### Volume per atom, c-axis Drude plasma energy and minimum optical phonon frequency for crystals of space group I4/mmm

Calculations with PBEsol in the unnamed code provided the volume per atom, c-axis Drude plasma energy and minimum optical phonon frequency for the 8 crystals of space group I4/mmm in the following table.

```
crystal  volume per atom (Å³)  c-axis Drude plasma energy (eV)  min. optical phonon at Γ (cm⁻¹)
Ti2VC3                    9.5                              4.7                            258.6
Pd2BC2                   10.2                              3.7                            -43.2
Cu3Pd                    12.2                              7.5                            153.9
V3Cu2                    12.3                              3.1                            152.0
NbGa3                    15.4                              2.4                             89.0
Ti2AlAg                  16.0                              4.0                            159.2
Ta2Mo3                   16.1                              6.7                             92.7
TiAl4Cu                  18.2                              4.9                             24.2
```

No clear connection between minimum optical phonon frequency and c-axis Drude plasma energy appears in these data. The c-axis Drude plasma energy ranges from 2.4 eV for NbGa3 to 7.5 eV for Cu3Pd. Cu3Pd and V3Cu2 have nearly the same minimum optical phonon frequency (153.9 cm⁻¹ and 152.0 cm⁻¹) but clearly different values of c-axis Drude plasma energy (7.5 eV and 3.1 eV). Where a frequency below is negative, it denotes an imaginary mode, which indicates that the structure is unstable as given.